# Density and formation energy for a set of crystals that contain iridium

The table below lists the density and formation energy of 8 crystals that contain iridium, as calculated with PET-MAD-S 1.6 in UPET 0.3.1. Unlike the other quantities, the mean atomic mass is not calculated but derived from the chemical formula.

| crystal | structure | density (g/cm³) | mean atomic mass (u) | formation energy (eV/atom) |
|---|---|---|---|---|
| PtIr4 | I4/m | 22.194 | 193 | 0.04 |
| ZrGa3Ir4 | Im-3m | 14.792 | 134 | -0.57 |
| LiIr2Sn | Heusler | 14.507 | 128 | -0.25 |
| La2Ga3Ir2Sb3 | Cm | 8.998 | 124 | -0.72 |
| IrRuGe | P6_3/mmc | 14.334 | 122 | 0.09 |
| InIrP | half-Heusler | 10.087 | 113 | -0.11 |
| Ti6AuIr | Pm-3 | 8.695 | 85 | -0.52 |
| TiIrSi2 | P2_1/m | 8.702 | 74 | -0.64 |

The table shows a broad tendency for the density to follow the mean atomic mass: where the mean atomic mass is higher, the density is usually higher too. La2Ga3Ir2Sb3 departs from this tendency. Its mean atomic mass is higher than that of IrRuGe (124 u against 122 u), yet its density is lower (8.998 g/cm³ against 14.334 g/cm³). It may appear surprising that La2Ga3Ir2Sb3 is less dense than IrRuGe while having heavier atoms. The explanation lies in the volume per atom, which is 22.822 Å³ for La2Ga3Ir2Sb3 and 14.130 Å³ for IrRuGe. As density is mass over volume per atom, this difference fully accounts for the result. The density is highest for PtIr4, at 22.194 g/cm³, and lowest for Ti6AuIr, at 8.695 g/cm³.